I ran HSE06 calculations in the unnamed code for 6 crystals of space group C2 that contain oxygen, and the table below gives the band gaps that came out of them. The geometries come from an earlier relaxation with LDA, not from these calculations. The mean atomic mass is listed only for reference, since it follows from the formula rather than from the calculations.

```json
[
  {"crystal": "Cu2SeO", "mean atomic mass (u)": 55.52, "band gap (eV)": 0.000},
  {"crystal": "Li2S3N2O3", "mean atomic mass (u)": 18.61, "band gap (eV)": 1.227},
  {"crystal": "Li2SN2O5", "mean atomic mass (u)": 15.39, "band gap (eV)": 2.562},
  {"crystal": "BaSr2Zn3O6", "mean atomic mass (u)": 50.39, "band gap (eV)": 4.036},
  {"crystal": "LaScNb2O8", "mean atomic mass (u)": 41.47, "band gap (eV)": 4.847},
  {"crystal": "LaScTaNbO8", "mean atomic mass (u)": 48.81, "band gap (eV)": 4.979}
]
```

The band gap ranges from 0.000 eV for Cu2SeO up to 4.979 eV for LaScTaNbO8. Sorting the table by band gap does not bring the mean atomic mass into any recognisable order.